Data: maximum gap near the Fermi level and maximum atomic spin moment of 9 point defects in crystals that contain oxygen, each value calculated in the unnamed code with r2SCAN+D3(BJ)-ATM. Before these calculations, the structures were relaxed with r2SCAN.

| crystal | crystal structure | defect | max. gap near the Fermi level (eV) | max. spin moment of an atom (μB) |
|---|---|---|---|---|
| YScSi2O7 | C2 | Al-doped, cell of 33 atoms | 4.7 | 0.54 |
| Mg2HfGeO6 | R3 | Al-doped, cell of 40 atoms | 4.7 | 0.14 |
| Mg2Zn3O5 | Imm2 | Ag-doped, cell of 30 atoms | 1.3 | 0.31 |
| Ac2BrClO2 | P4mm | Se-doped, cell of 24 atoms | 3.5 | 0.64 |
| ScTaO4 | P2/c | Ta-on-Sc antisite, cell of 24 atoms | 3.9 | 0.55 |
| YAlO3 | R32 | Al vacancy, cell of 39 atoms | 4.3 | 0.43 |
| Sc2AlGaO6 | R3 | Sn-doped, cell of 40 atoms | 3.5 | 0.16 |
| KPd2O3 | R-3m | Ba-doped, cell of 48 atoms | 0.4 | 0.50 |
| Sc3GaO6 | R-3 | Ga vacancy, cell of 39 atoms | 4.2 | 0.39 |

Sorting by the maximum gap near the Fermi level does not give any clear pattern in the maximum atomic spin moment.